The table lists the density, density of states near the Fermi level and volume per atom of 14 crystals that contain molybdenum, calculated with r2SCAN in the unnamed plane-wave code. Mean atomic mass is determined by the formula and was not computed.

| crystal | density (g/cm³) | DOS within 0.2 eV of the Fermi level (states/eV per atom) | volume per atom (Å³) | mean atomic mass (u) |
|---|---|---|---|---|
| HfTiMo2Si4 (C2/m) | 7.197 | 0.23 | 15.304 | 66 |
| Zr3MoN4 (Cmmm) | 7.644 | 0.26 | 11.558 | 53 |
| Al6CuRuMo (I4mm) | 4.605 | 0.39 | 16.927 | 47 |
| TaWMoC2 (R3m) | 13.409 | 0.48 | 12.006 | 97 |
| Ta2WMoC4 (Pmm2) | 13.105 | 0.49 | 10.924 | 86 |
| HfTaMo4 (Cmmm) | 12.282 | 0.50 | 16.748 | 124 |
| VMo3 (Fm-3m) | 9.383 | 0.51 | 14.989 | 85 |
| V3Mo5 (Im-3m) | 8.961 | 0.52 | 14.652 | 79 |
| Mo6Si2Ge (P-62m) | 8.776 | 0.52 | 14.811 | 78 |
| Nb2Mo3 (R-3m) | 9.533 | 0.53 | 16.502 | 95 |
| WMo5 (P2/m) | 11.703 | 0.53 | 15.693 | 111 |
| Ta3WMo2 (Amm2) | 15.193 | 0.68 | 16.733 | 153 |
| V3Mo2 (R-3m) | 8.109 | 0.81 | 14.118 | 69 |
| Ti2V2WMo (C2/m) | 8.374 | 1.16 | 15.778 | 80 |

- The data show a general trend of density rising with mean atomic mass.
- Compared with TaWMoC2, HfTaMo4 has a higher mean atomic mass (124 u against 97 u), while its density is lower (12.282 g/cm³ against 13.409 g/cm³).
- Density is the mean atomic mass divided by the volume per atom. For HfTaMo4 the volume per atom is 16.748 Å³, against 12.006 Å³ for TaWMoC2, which makes HfTaMo4 less dense despite its heavier atoms.
- WMo5 and Ta2WMoC4 also depart from the trend. WMo5 has the higher mean atomic mass (111 u against 86 u), but its density is lower than that of Ta2WMoC4 (11.703 g/cm³ against 13.105 g/cm³).
- The volume per atom of WMo5 (15.693 Å³) exceeds that of Ta2WMoC4 (10.924 Å³). Because density is mean atomic mass over volume per atom, this is why WMo5 is less dense although its atoms are heavier.
- Ta3WMo2 has the highest density in the table (15.193 g/cm³), and Al6CuRuMo has the lowest density (4.605 g/cm³).
- The 4 crystals that contain tantalum have a mean density of 13.497 g/cm³, against 8.428 g/cm³ for the remainder.

Such calculations give no indication of whether every crystal here can be made. Some are hypothetical.